PBEsol calculations in GPAW supplied the effective electron mass, minimum direct gap and effective hole mass of the 8 crystals of three elements in the following table. Structural relaxation preceded these calculations and was done with r2SCAN+D3(BJ). Unlike the other quantities, the mean atomic mass requires no calculation beyond the formula.

| crystal | electron mass (mₑ) | minimum direct gap (eV) | mean atomic mass (u) | hole mass (mₑ) |
|---|---|---|---|---|
| Mo4Se7S (Cm) | 0.620 | 1.3 | 80.72 | 0.9 |
| MoTeSe (P-3m1) | 0.586 | 1.2 | 100.84 | 1.1 |
| BiTeCl (P6_3mc) | 0.193 | 1.2 | 124.01 | 0.7 |
| ZnSn3O4 (Pmm2) | 0.481 | 1.7 | 60.69 | 0.6 |
| GaInS2 (R3m) | 0.165 | 0.9 | 62.17 | 0.3 |
| Hf3SeS5 (R3) | 0.550 | 1.4 | 86.08 | 0.7 |
| ZrSn2S6 (C2/m) | 0.723 | 0.8 | 57.89 | 1.1 |
| Ga3In5S8 (P3m1) | 0.165 | 0.9 | 64.98 | 0.7 |

For the 3 crystals that contain selenium, the mean effective electron mass comes to 0.585 mₑ. The remaining crystals average 0.345 mₑ. The effective hole mass and the effective electron mass broadly go together: crystals whose effective hole mass is larger mostly have a larger effective electron mass. The tendency fails for Ga3In5S8 relative to ZnSn3O4: the effective hole mass is larger for Ga3In5S8 (0.7 mₑ, as against 0.6 mₑ), whereas the effective electron mass is smaller (0.165 mₑ, as against 0.481 mₑ).